**Comparing electron affinity, band gap, effective electron mass and mean nearest-neighbour distance among sheets that contain iodine**

The table below lists the calculated electron affinity, band gap, effective electron mass and mean nearest-neighbour distance of 11 sheets that contain iodine, obtained with PBE+D3(BJ) in GPAW.

| crystal | form | electron affinity (eV) | band gap (eV) | electron mass (mₑ) | mean nearest-neighbour distance (Å) |
|---|---|---|---|---|---|
| PbI2 | single layer | 3.751 | 2.6 | 0.27 | 3.244 |
| AuI | 3 layers | 3.426 | 1.4 | 0.65 | 2.665 |
| InTeI | single layer | 4.033 | 2.0 | 1.40 | 2.769 |
| MgI2 | 2 layers | 2.722 | 3.6 | 0.42 | 2.915 |
| BiI3 | single layer | 3.893 | 2.6 | 0.37 | 3.098 |
| HgI2 | 2 layers | 4.500 | 1.5 | 0.29 | 2.845 |
| SrIF | single layer | 2.125 | 4.6 | 0.38 | 2.814 |
| SbAsI6 | single layer | 3.938 | 2.1 | 0.36 | 2.900 |
| SbI3 | 2 layers | 3.918 | 2.1 | 0.35 | 3.026 |
| Cd2I3Cl | 3 layers | 4.273 | 2.0 | 0.43 | 2.872 |
| BiSbI6 | single layer | 3.897 | 2.3 | 0.37 | 3.046 |

Among these crystals, HgI2 has the largest electron affinity at 4.500 eV, while SrIF has the smallest at 2.125 eV. There is a general trend for the band gap to be smaller where the electron affinity is larger. SbAsI6 does not fit this tendency: its electron affinity is larger than that of AuI (3.938 eV against 3.426 eV), yet its band gap is larger (2.1 eV against 1.4 eV).